We calculated the maximum zone-centre phonon frequency without LO shift and elastic constant C12 of 10 crystals of space group P6_3mc with PBE, running VASP, and the values are set out in the table below.

```
crystal,"max. phonon at Γ, no LO shift (cm⁻¹)",C12 (GPa)
BaIn2SbP,222.25,21.5
SrIn2SbP,231.13,22.0
Ga2InSb3,198.82,27.7
MgHgTe2,253.33,28.5
SiGe,470.15,39.3
CdS,281.37,46.2
GeSiC2,856.39,94.4
ZnO,521.29,110.2
WSiC2,760.14,133.1
LiRuN,618.59,194.6
```

- Among the crystals of the table, LiRuN had the highest elastic constant C12, at 194.6 GPa, and BaIn2SbP the lowest, at 21.5 GPa.
- Crystals with a higher maximum zone-centre phonon frequency without LO shift tended to have a higher elastic constant C12 as well.
- One exception was GeSiC2: its maximum zone-centre phonon frequency without LO shift was higher than that of LiRuN (856.39 cm⁻¹ against 618.59 cm⁻¹), yet its elastic constant C12, 94.4 GPa, was lower than the 194.6 GPa of LiRuN.
- Splitting the table into the 3 crystals that contain indium and the rest gave mean values of the elastic constant C12 of 23.7 GPa and 92.3 GPa, respectively.